This entry covers 12 point defects in crystals that contain gallium. Their defect formation energy and gap between filled and empty levels were calculated with r2SCAN+D3(BJ)-ATM, using the unnamed code.

```
crystal     crystal structure                                                defect  defect formation energy (eV)  gap between filled and empty levels (eV)
Al3GaO6                    Cm             O vacancy (site 2 of 6), cell of 39 atoms                          6.87                                       3.6
GaAlN2                     Cm     Al-on-Ga antisite (site 1 of 3), cell of 48 atoms                         −1.95                                       3.6
ScGaIn2O6                  R3     Ga-on-In antisite (site 2 of 2), cell of 40 atoms                         −0.17                                       3.1
Al2Ga2SnO8               C2/m             O vacancy (site 3 of 4), cell of 38 atoms                          6.39                                       2.4
Ga3InSeS3                P3m1     In-on-Ga antisite (site 1 of 3), cell of 32 atoms                          0.19                                       1.6
Ga8Se5S3                 P3m1            Se vacancy (site 5 of 5), cell of 47 atoms                          3.01                                       0.8
GaInAs2                   R3m                   As-on-In antisite, cell of 28 atoms                          1.97                                       0.1
Ga3AsP2                    Cm                     Li interstitial, cell of 37 atoms                          0.62                                       0.0
Ga3InSb3As               Amm2  Ga vacancy (next to 2 As and 2 Sb), cell of 31 atoms                          2.26                                       0.0
GaCuSiSe4                 I-4                          Cu vacancy, cell of 34 atoms                          0.93                                       0.0
Ga2Ag2Te3S                 C2                          Ag vacancy, cell of 31 atoms                          0.76                                       0.0
Ga2AsP                     Pm             P vacancy (site 2 of 3), cell of 23 atoms                          3.64                                       0.0
```

These data show no clear trend of gap between filled and empty levels with defect formation energy. The 3 crystals that contain oxygen have a mean defect formation energy of 4.36 eV. The others have a mean of 1.27 eV. The energies given are for neutral defects. Atoms are taken from or returned to the pure elements.